Table of band gaps for crystals that contain oxygen

This table contains calculated band gaps for 8 crystals that contain oxygen. Method: RPBE. Code: SIESTA 5.4.2. The atomic positions and cell shapes come from an earlier relaxation with PBEsol. The column of mean atomic mass is obtained directly from the composition.

```
crystal           structure  band gap (eV)  mean atomic mass (u)
YNbO4                 P-4m2            1.6                    41
Ti2O3                 P-3m1            0.0                    29
TiNbO4                P-4m2            0.0                    34
Nb2O5                  C2/m            2.1                    38
Zr2HfNbO8              P2/m            0.0                    48
Zn2PHO5                 P-1            3.9                    27
Mg2AgH3O             P4/mmm            0.0                    25
SrHfO3     cubic perovskite            3.8                    63
```

No clear relation between mean atomic mass and band gap appears in this table.

Calculated with RPBE, a band gap is usually smaller than the measured one.